### Calculated formation energy, volume per atom and density of crystals that contain magnesium

This table gives formation energy, volume per atom and density for 15 crystals that contain magnesium. Calculations done in MACE at the MACE-MPA-0 level.

```
crystal              formation energy (eV/atom)  volume per atom (Å³)  density (g/cm³)
MgSn5O6 (Cm)                              −1.58                  18.7            5.272
La2MgSnO6 (P4/mmm)                        −2.81                  13.0            6.587
Mg3ZnCd2O6 (C2/m)                         −1.99                  11.1            5.729
MgSc2O4 (I4/mmm)                          −2.99                  11.1            3.822
MgHg2O3 (Cmc2_1)                          −1.13                  16.1            8.131
MgZn5Se6 (P3m1)                           −0.81                  24.3            4.694
EuMg2Sb2 (P-3m1)                          −0.75                  29.7            4.967
MgSn2O4 (Imma)                            −1.90                  14.2            5.451
MgZnCdO3 (C2/m)                           −1.75                  11.2            6.167
Mg4CdO5 (Immm)                            −2.44                  10.5            4.566
Mg2Cd4Se3S3 (P-3m1)                       −0.77                  21.2            5.417
MgZnCd2O4 (Pm)                            −1.64                  14.4            5.464
MgZn2CdSe4 (Cm)                           −0.82                  26.2            4.625
MgZnSiO4 (C2/m)                           −2.47                  11.0            3.925
La2MgCu (P4/mmm)                          −0.12                  27.4            5.543
```

Largest value of volume per atom is for EuMg2Sb2 (29.7 Å³). Smallest is for Mg4CdO5 (10.5 Å³). Sorting by formation energy roughly sorts by volume per atom too. A higher formation energy mostly goes with a larger volume per atom. Mg3ZnCd2O6 and La2MgSnO6 go against this. Formation energy: −1.99 eV/atom for Mg3ZnCd2O6, −2.81 eV/atom for La2MgSnO6. Volume per atom: 11.1 Å³ for Mg3ZnCd2O6, 13.0 Å³ for La2MgSnO6. So Mg3ZnCd2O6 has the higher formation energy but the smaller volume per atom. Split the table. The 10 crystals that contain oxygen have a mean volume per atom of 13.1 Å³. The remaining ones have 25.8 Å³.